Mean nearest-neighbour distance and density for a set of crystals that contain silver

I calculated the mean nearest-neighbour distance and density of 14 crystals that contain silver with PBE+D3(BJ), using GPAW, and collected the results in the table below.

| crystal | structure | mean nearest-neighbour distance (Å) | density (g/cm³) |
|---|---|---|---|
| Ag2O | Pn-3m | 2.059 | 7.2 |
| AgF2 | P2_1/c | 2.093 | 5.3 |
| Ag5I2F3 | Immm | 2.520 | 7.3 |
| LiAg | P4/mmm | 2.674 | 6.5 |
| Zn2AgAu | Heusler | 2.712 | 11.8 |
| LiAgAu2I8 | P-1 | 2.730 | 6.5 |
| CaAgAs | P6_3/mmc | 2.774 | 5.7 |
| Mg2AgAu | Heusler | 2.817 | 8.5 |
| SrAgAs | P6_3/mmc | 2.847 | 6.2 |
| MgAg3 | P6_3/mmc | 2.875 | 8.5 |
| In3Ag7 | P3m1 | 2.911 | 9.6 |
| BaAgAs | P6_3/mmc | 2.928 | 6.5 |
| Cs2InAgBr6 | Fm-3m | 2.959 | 4.8 |
| LuAg | CsCl type | 3.045 | 10.8 |

The density and the mean nearest-neighbour distance do not follow each other in any clear way here. Ag2O and Ag5I2F3 show how far apart the mean nearest-neighbour distance can be at nearly equal density: 7.2 g/cm³ and 7.3 g/cm³ for the density, 2.059 Å and 2.520 Å for the mean nearest-neighbour distance.